In this table you will find 6 crystals of three elements. I computed their formation energy and mean nearest-neighbour distance with MACE-MPA-0, running MACE. The mean atomic mass in the table is not a result of the calculations. It follows directly from the formula.

<table>
<tr><th>crystal</th><th>formation energy (eV/atom)</th><th>mean nearest-neighbour distance (Å)</th><th>mean atomic mass (u)</th></tr>
<tr><td>SiGeSn (Cm)</td><td>0.09</td><td>2.466</td><td>73.1</td></tr>
<tr><td>NaSbO3 (Pnma)</td><td>-1.72</td><td>2.065</td><td>38.5</td></tr>
<tr><td>HfNiSi4 (P2/c)</td><td>-0.25</td><td>2.323</td><td>58.3</td></tr>
<tr><td>Ti4NbN5 (R-3m)</td><td>-1.63</td><td>2.124</td><td>35.4</td></tr>
<tr><td>Ge4Se5S3 (C2)</td><td>-0.28</td><td>2.312</td><td>65.1</td></tr>
<tr><td>NdFeSi (P4/nmm)</td><td>-0.58</td><td>2.549</td><td>76.1</td></tr>
</table>

If we sort the table by formation energy, NaSbO3 comes at one end with -1.72 eV/atom and SiGeSn at the other with 0.09 eV/atom. Where the formation energy is higher, the mean nearest-neighbour distance is mostly larger as well. Not every pair fits. For HfNiSi4 and NdFeSi the formation energy is -0.25 eV/atom and -0.58 eV/atom, the mean nearest-neighbour distance 2.323 Å and 2.549 Å, so HfNiSi4 has the smaller mean nearest-neighbour distance in spite of its higher formation energy. Splitting the table into the 3 crystals that contain silicon and the rest, I find mean values of formation energy of -0.25 eV/atom and -1.21 eV/atom.